Computed elastic constant C11 and Young's modulus for crystals of two elements

I've put the elastic constant C11 and Young's modulus of 14 crystals of two elements into the table below. The figures come from r2SCAN+rVV10 calculations run in the unnamed code.

| crystal | C11 (GPa) | Young's modulus (GPa) |
|---|---|---|
| NiCl2 (R-3m) | 107.5 | 45.8 |
| BP (R3m) | 413.4 | 114.3 |
| SiGe (zinc blende) | 150.4 | 153.6 |
| MoB2 (P6_3/mmc) | 604.2 | 568.7 |
| MoTe2 (P6_3/mmc) | 128.6 | 71.1 |
| TiAl (P4/mmm) | 217.3 | 196.8 |
| ZrS2 (CdI2 type) | 142.9 | 63.1 |
| AlRu (CsCl type) | 356.6 | 308.3 |
| Te2C (Pa-3) | 12.3 | 8.9 |
| PbCl2 (P3m1) | 39.6 | 19.8 |
| FeCo (CsCl type) | 311.0 | 296.1 |
| GaN (P-6m2) | 436.0 | 126.6 |
| PbTe (rock salt) | 124.0 | 68.0 |
| Mg3Al (Cu3Au type) | 77.8 | 69.7 |

Broadly, the higher the Young's modulus, the higher the elastic constant C11, though the rule is not strict. TiAl has a higher Young's modulus than BP (196.8 GPa against 114.3 GPa), but its elastic constant C11, 217.3 GPa, is lower than that of BP, 413.4 GPa.